# Change in volume per atom and distance to the site's neighbours for a set of germanium-doped crystals

The table below gives the change in volume per atom and distance to the site's neighbours of 9 germanium-doped crystals, calculated with BEEF-vdW in VASP.

| crystal | crystal structure | defect | change in volume (%) | mean distance to neighbours (Å) |
|---|---|---|---|---|
| TiO2 | I4_1/amd | Ge-doped, cell of 54 atoms | -0.282 | 1.927 |
| BeSe | zinc blende | Ge-doped, cell of 54 atoms | 0.354 | 2.326 |
| HfNi2Si2 | I4/mmm | Ge-doped, cell of 45 atoms | 0.472 | 2.337 |
| NbN | WC type | Ge-doped, cell of 36 atoms | 0.337 | 2.372 |
| Nb2C | CdI2 type | Ge-doped, cell of 27 atoms | 3.795 | 2.414 |
| Nb2Si3C5 | P3m1 | Ge-doped, cell of 40 atoms | 2.696 | 2.426 |
| AlCo | CsCl type | Ge-doped, cell of 32 atoms | 0.192 | 2.453 |
| Fe | fcc | Ge-doped, cell of 27 atoms | -0.519 | 2.572 |
| AlCo2Si2 | P-3m1 | Ge-doped, cell of 45 atoms | 0.592 | 2.610 |

The largest distance to the site's neighbours belongs to Ge-doped AlCo2Si2 (2.610 Å), and the smallest distance to the site's neighbours to Ge-doped TiO2 (1.927 Å). There is no evident connection between the change in volume per atom and the distance to the site's neighbours among these crystals.